## A table of volume per atom and bulk modulus for crystals of three elements

Using the unnamed code with PBE, the volume per atom and bulk modulus were calculated for 17 crystals of three elements. The table below shows what came out.

| crystal | structure | volume per atom (Å³) | bulk modulus (GPa) |
|---|---|---|---|
| AuPS4 | I-4 | 23.980 | 23.4 |
| LiSbSe2 | P2_1/m | 24.780 | 24.1 |
| AlGa3Sb4 | Cm | 30.044 | 45.2 |
| Ge3Sn3As8 | R-3m | 25.468 | 53.4 |
| LiMgP | P-62m | 15.904 | 59.3 |
| HfTiS4 | P2_12_12 | 20.857 | 59.7 |
| In4NiAg | I422 | 21.123 | 66.0 |
| Al2InP3 | Imm2 | 22.528 | 74.6 |
| In3AsN2 | P3m1 | 19.922 | 80.8 |
| Sc3InN | Pm-3m | 17.860 | 105.8 |
| MgCuO3 | R-3 | 10.117 | 144.9 |
| Pt2SiGe | P4/mmm | 15.418 | 162.0 |
| NbRuSb | half-Heusler | 19.761 | 168.8 |
| AlGaO3 | C2/m | 10.397 | 168.9 |
| ScInN2 | R-3m | 12.247 | 179.1 |
| ZrInN2 | P4/mmm | 12.874 | 184.9 |
| IrMoO5 | Amm2 | 13.221 | 197.8 |

Of all the crystals in the table, IrMoO5 has the highest bulk modulus, at 197.8 GPa, and AuPS4 has the lowest bulk modulus, at 23.4 GPa. As a rule, crystals with a larger volume per atom have a lower bulk modulus, though the rule does not hold in every case.

IrMoO5 does not follow this pattern. Its volume per atom of 13.221 Å³ is larger than the 10.117 Å³ of MgCuO3, yet its bulk modulus, 197.8 GPa, is higher than that of MgCuO3 (144.9 GPa). For In3AsN2 the volume per atom is 19.922 Å³, and for NbRuSb it is 19.761 Å³, which is very close. The bulk modulus of the two is not close at all: 80.8 GPa compared with 168.8 GPa.